For 9 films with (100) faces, the work function and mean nearest-neighbour distance given below were computed with Quantum ESPRESSO at the PBEsol level.

```
crystal          crystal structure                    film  work function (eV)  mean nearest-neighbour distance (Å)
TiNiSi2(100)                Pmn2_1                   5.7 Å               4.485                                2.391
TaAs(100)                   I4_1md                   8.6 Å               4.826                                2.559
HfTiN(100)                  Pmn2_1                   6.2 Å               3.291                                2.023
FeCo(100)                     Cmmm                   9.7 Å               4.195                                2.377
TiO(100)                      C2/m                  12.3 Å               3.248                                2.021
Ni4PtSi2Ge(100)                  –  9 Å, Pt at the surface               5.111                                2.308
Mg3Zn2O5(100)                 C2/m                   8.6 Å               5.118                                1.978
SrCu2Sb2(100)               P4/nmm                   4.5 Å               3.899                                2.653
NiCu(100)                     C2/m                  12.1 Å               5.161                                2.433
```

The present results reveal no clear association between mean nearest-neighbour distance and work function. Of all entries, SrCu2Sb2(100) shows the largest mean nearest-neighbour distance, 2.653 Å, whereas the mean nearest-neighbour distance of Mg3Zn2O5(100), 1.978 Å, is the smallest.